Here we turn to 16 crystals that contain barium. Their degree of spin polarisation near the Fermi level and maximum atomic spin moment, as listed in the table, come from calculations with PBE performed in SIESTA 5.4.2. The crystal structures had been relaxed beforehand with PBEsol. Unlike the other columns, the mean atomic mass requires no calculation, since it is fixed by the formula.

```
crystal     structure  mean atomic mass (u)  degree of spin polarisation (%)  max. spin moment of an atom (μB)
Ba2CoWO6        Fm-3m                    61                            99.99                               2.6
BaSrCr2O6       Fm-3m                    42                            98.95                               1.8
BaCaCr2O6      P4/mmm                    38                            96.92                               1.8
BaCaVO4          I4mm                    42                            85.14                               0.8
BaTi3O6        P4/mmm                    38                            56.89                               1.5
Ba2VCoO6         Pmm2                    48                            55.94                               2.3
BaCr2Sb2S      P4/mmm                    86                            49.79                               3.3
Ba2VFeO6         Pmm2                    48                            37.46                               3.3
BaTi2Sb2S      P4/mmm                    85                            35.84                               0.8
Ba2SrIrO6       Fm-3m                    65                            27.91                               1.2
Ba2NiMoSe6      Fm-3m                    90                            21.94                               0.7
BaHfMnWO6       F-43m                    65                            21.39                               3.9
BaMn2As2       I4/mmm                    79                            16.60                               2.0
BaCaMn2Bi4       P4mm                   140                            13.96                               3.8
BaRu2Sb2S      P4/mmm                   103                             9.54                               0.6
BaMnWSiO6       F-43m                    50                             5.77                               3.9
```

At the upper end of the degree of spin polarisation near the Fermi level values stands Ba2CoWO6 with 99.99 %. The lower end is held by BaMnWSiO6, with 5.77 %. A higher degree of spin polarisation near the Fermi level generally goes along with a lower mean atomic mass in this table.

Counter to this trend, the degree of spin polarisation near the Fermi level of BaCr2Sb2S (49.79 %) is higher than that of BaMnWSiO6 (5.77 %), and yet the mean atomic mass of BaCr2Sb2S (86 u) is higher than that of BaMnWSiO6 (50 u). A further exception is provided by Ba2CoWO6 and BaTi3O6. Although Ba2CoWO6 has the higher degree of spin polarisation near the Fermi level (99.99 % against 56.89 %), its mean atomic mass is higher than that of BaTi3O6 (61 u against 38 u). Taken together, the 3 crystals that contain chromium reach a mean degree of spin polarisation near the Fermi level of 81.89 %. For the remaining crystals the mean is 37.57 %.